Results for crystals of two elements: net spin moments per atom

Calculations with AM05 in SIESTA 5.4.2 gave the net spin moments per atom shown below for 18 crystals of two elements. Structural relaxation was done separately, with PBEsol, prior to these calculations. The mean atomic mass is not a calculated result. It follows from the chemical formula.

\begin{tabular}{lrrr}
\hline
crystal & structure & net moment per atom (μB) & mean atomic mass (u) \\
\hline
Cu3O4 & Fd-3m & 0.0 & 36 \\
Ti5Co11 & P4mm & 0.3 & 55 \\
Mn3Fe13 & P4/mmm & 1.9 & 56 \\
Fe5Ni & Cmmm & 2.0 & 56 \\
Fe13Ni3 & P4/mmm & 2.1 & 56 \\
FeNi & P4/mmm & 1.6 & 57 \\
FeCo & P2\_1/m & 2.2 & 57 \\
FeNi3 & Cu3Au type & 1.2 & 58 \\
Ni7Cu & Fm-3m & 0.5 & 59 \\
Mn3Ge & P6\_3/mmc & 1.0 & 59 \\
MnAs & Pnma & 0.8 & 65 \\
FeAs & rock salt & 1.1 & 65 \\
Co5Pd & Amm2 & 1.4 & 67 \\
Ni5Pd3 & Pm & 0.5 & 77 \\
FeAg & P4/mmm & 1.4 & 82 \\
MnAg3 & P4/mmm & 0.0 & 95 \\
FePt & P4/mmm & 1.6 & 125 \\
NiPt & WC type & 0.5 & 127 \\
\hline
\end{tabular}

The data give no clear link between the mean atomic mass and the net spin moment per atom. Mean net spin moment per atom: 1.7 μB for the 9 crystals that contain iron, 0.6 μB for the rest.